### Crystals that contain potassium and their mean nearest-neighbour distance, band gap, effective hole mass and formation energy

We calculated the mean nearest-neighbour distance, band gap, effective hole mass and formation energy of 14 crystals that contain potassium with r2SCAN in VASP. The results are collected in the table below.

\begin{tabular}{lrrrrr}
\hline
crystal & structure & mean nearest-neighbour distance (Å) & band gap (eV) & hole mass (mₑ) & formation energy (eV/atom) \\
\hline
KYMgH6 & P3m1 & 2.0198 & 2.3 & 0.43 & -0.341 \\
KLaGeO4 & P4/nmm & 2.1107 & 2.1 & 1.79 & -2.566 \\
K2LiVS4 & Fddd & 2.4666 & 1.8 & 1.99 & -1.380 \\
K2ScAuCl6 & Fm-3m & 2.7358 & 2.3 & 0.83 & -1.841 \\
KMg4As2P & P4/mmm & 2.7527 & 1.5 & 0.65 & -0.791 \\
K2YAuCl6 & Fm-3m & 2.8479 & 2.6 & 0.87 & -1.896 \\
KIn3Sb2Te2 & P-4m2 & 2.9062 & 0.4 & 0.51 & -0.499 \\
K3MoBr6 & Fm-3m & 2.9203 & 2.4 & 2.39 & -1.563 \\
K2SnAs2 & Ibam & 2.9326 & 1.3 & 1.39 & -0.543 \\
CsKLaAgCl6 & F-43m & 2.9394 & 4.0 & 0.94 & -2.105 \\
CsKGe2I6 & R3m & 2.9908 & 1.2 & 0.19 & -1.024 \\
RbKTe3 & Cmc2\_1 & 3.1460 & 0.8 & 0.91 & -0.867 \\
K3LiBr4 & Pm-3m & 3.2130 & 4.8 & 1.30 & -1.939 \\
KBaI3 & R-3 & 3.4556 & 4.7 & 1.29 & -2.044 \\
\hline
\end{tabular}

The band gap is largest for K3LiBr4, at 4.8 eV, and smallest for KIn3Sb2Te2, at 0.4 eV. Crystals with a higher formation energy mostly have a smaller band gap. This is a tendency, not a strict rule.

The tendency does not hold for KYMgH6 and CsKGe2I6. For KYMgH6, the formation energy is -0.341 eV/atom and the band gap is 2.3 eV. For CsKGe2I6, they are -1.024 eV/atom and 1.2 eV. So KYMgH6 has the higher formation energy but the larger band gap. A further exception is K2YAuCl6 compared with KLaGeO4. The formation energy of K2YAuCl6 is higher (-1.896 eV/atom versus -2.566 eV/atom), while its band gap is larger (2.6 eV versus 2.1 eV).